Results: density, volume per atom and formation energy of crystals that contain barium

Below are the density, volume per atom and formation energy of 11 crystals that contain barium. Every value was computed with SevenNet-l3i5 using SevenNet 0.13.0.

<table>
<tr><th>crystal</th><th>density (g/cm³)</th><th>volume per atom (Å³)</th><th>formation energy (eV/atom)</th></tr>
<tr><td>BaZr2SnO6 (Pmm2)</td><td>5.8</td><td>15.4</td><td>−2.805</td></tr>
<tr><td>Ba2Sb2O5 (P2_1/c)</td><td>5.8</td><td>19.0</td><td>−2.054</td></tr>
<tr><td>Ba2AlAs (Amm2)</td><td>4.5</td><td>34.8</td><td>−0.647</td></tr>
<tr><td>BaZr2PbO6 (Amm2)</td><td>6.7</td><td>15.3</td><td>−2.822</td></tr>
<tr><td>Ba3In2O5F2 (I4/mmm)</td><td>6.0</td><td>17.4</td><td>−2.503</td></tr>
<tr><td>Ba2SrSn3O9 (Cmmm)</td><td>6.6</td><td>14.4</td><td>−2.180</td></tr>
<tr><td>Ba2SrZr3O9 (P-3m1)</td><td>5.7</td><td>15.2</td><td>−3.217</td></tr>
<tr><td>BaSrDyTaO6 (F-43m)</td><td>7.2</td><td>15.2</td><td>−3.147</td></tr>
<tr><td>Ba2ZrSnO6 (Fm-3m)</td><td>6.4</td><td>15.0</td><td>−2.735</td></tr>
<tr><td>BaMg2Bi2 (P-3m1)</td><td>5.7</td><td>35.2</td><td>−0.612</td></tr>
<tr><td>BaNb2Al2Pb3O12 (I4mm)</td><td>7.7</td><td>12.9</td><td>−2.272</td></tr>
</table>

On the whole, crystals with a larger volume per atom have a lower density, though the trend is not strict. This does not hold for Ba3In2O5F2 and Ba2SrZr3O9. The volume per atom of Ba3In2O5F2 is larger (17.4 Å³ against 15.2 Å³), but its density of 6.0 g/cm³ is higher than the 5.7 g/cm³ of Ba2SrZr3O9. Ba3In2O5F2 is denser than Ba2SrZr3O9 despite having more volume per atom. This is because its atoms are heavier on average: 63.30 u against 52.00 u.